### Sheets that contain molybdenum, with computed band gap, density of states near the Fermi level and mean nearest-neighbour distance

The following values of band gap, density of states near the Fermi level and mean nearest-neighbour distance were computed for 10 sheets that contain molybdenum. All calculations were performed with rev-vdW-DF2 in CP2K 2026.2.

| crystal | form | band gap (eV) | DOS within 0.2 eV of the Fermi level (states/eV per atom) | mean nearest-neighbour distance (Å) |
|---|---|---|---|---|
| PtMoTe3Se | single layer | 0.0 | 0.8 | 2.664 |
| TiMoTe4 | single layer | 0.0 | 0.8 | 2.771 |
| MoSnSe2S2 | single layer | 0.0 | 0.6 | 2.517 |
| Nb3MoS8 | single layer | 0.0 | 0.5 | 2.461 |
| ReMoS4 | single layer | 0.0 | 0.5 | 2.394 |
| ReMoSe2S2 | 2 layers | 0.0 | 0.5 | 2.442 |
| ReMoTe4 | single layer | 0.0 | 0.4 | 2.728 |
| MoSnS4 | single layer | 0.0 | 0.4 | 2.455 |
| TaMo3Te7Se | single layer | 0.0 | 0.3 | 2.755 |
| W2Mo2Te7S | single layer | 0.0 | 0.3 | 2.691 |

The mean nearest-neighbour distance ranges from 2.394 Å for ReMoS4 to 2.771 Å for TiMoTe4. When the density of states near the Fermi level is compared with the mean nearest-neighbour distance, no consistent pattern is found for these crystals.